Here are the band gap and electron affinity for 15 films that contain gallium. All values were calculated with HSE06@PBE, using GPAW. Before these calculations, the structures had been relaxed with PBE.

| crystal | crystal structure | film | band gap (eV) | electron affinity (eV) |
|---|---|---|---|---|
| Al2Ga3As5(100) | Imm2 | 6.1 Å | 0.915 | 4.6 |
| Al2GaAs3(010) | – | 12 Å, As at the surface | 1.700 | 3.8 |
| AlGa2In3As3P3(10-10) | P31m | 18.5 Å | 1.277 | 3.8 |
| Ga4As3P(010) | Cm | 4.0 Å | 2.264 | 3.5 |
| Ca4LiGaAs4(010) | Cm | 8.5 Å | 1.001 | 3.1 |
| AlGaIn2N4(010) | Cm | 6.7 Å | 1.946 | 4.3 |
| AlGa2InP4(010) | Cm | 7.9 Å | 2.430 | 3.5 |
| GaN(10-10) | wurtzite | 5.6 Å | 2.939 | 3.7 |
| GaPO4(100) | I-4 | 7.5 Å | 4.847 | 5.0 |
| Al2GaIn2P5(010) | Cm | 6.0 Å | 1.327 | 4.6 |
| GaInN2(100) | Pmn2_1 | 6.8 Å | 1.788 | 4.5 |
| AlGa2As2P(11-20) | P3m1 | 4.0 Å | 2.529 | 3.4 |
| Ga2InN3(010) | Cm | 5.0 Å | 1.527 | 4.4 |
| Ga6As5P(010) | Cm | 12.1 Å | 1.608 | 3.7 |
| Al2Ga3AsP4(100) | Imm2 | 3.9 Å | 2.718 | 3.4 |

The band gap does not follow the electron affinity in any obvious pattern here. Of all the crystals here, GaPO4(100) has the largest band gap (4.847 eV), while Al2Ga3As5(100) has the smallest (0.915 eV).